The table below lists the distance to the site's neighbours and change in volume per atom of 11 point defects in crystals that contain bromine, as calculated with PBE+D3(BJ) in VASP 6.6.1.

| crystal | crystal structure | defect | mean distance to neighbours (Å) | change in volume (%) |
|---|---|---|---|---|
| NbSeSBr2 | C2/m | P-doped, cell of 30 atoms | 2.225 | -0.094 |
| LaIBr | P-6m2 | Ti-doped, cell of 24 atoms | 2.974 | -2.782 |
| TiBrN | Pmmn | 25% S | 2.443 | -2.415 |
| HgIBr | P-4m2 | Ag-doped, cell of 24 atoms | 2.654 | -2.324 |
| RuBr3 | P6_3/mcm | S-doped, cell of 24 atoms | 2.205 | -0.927 |
| AuBr | P4_2/ncm | S-doped, +1.2% biaxial strain in the (001) plane, cell of 32 atoms | 2.270 | -1.145 |
| ZrBr3 | P6_3/mcm | 16.7% I | 2.882 | 4.483 |
| CuIBr | P-4m2 | S-doped, cell of 24 atoms | 2.151 | -2.345 |
| CdHgBr4 | P-4m2 | Li-doped, +2% biaxial strain in the (001) plane, cell of 24 atoms | 2.522 | -3.030 |
| SnPb2I4Br2 | P3m1 | Cl-doped, cell of 36 atoms | 2.926 | -0.463 |
| CuBr2 | C2/m | 25% Al, −0.8% biaxial strain in the (001) plane | 2.437 | 2.460 |

The change in volume per atom ranged from -3.030 % for Li-doped CdHgBr4 to 4.483 % for ZrBr3 with 16.7% I. Knowing the distance to the site's neighbours of a crystal in this table gave little indication of its change in volume per atom. For TiBrN with 25% S and CuBr2 with 25% Al, the distance to the site's neighbours was close (2.443 Å and 2.437 Å), whereas the change in volume per atom was not: -2.415 % for TiBrN with 25% S and 2.460 % for CuBr2 with 25% Al.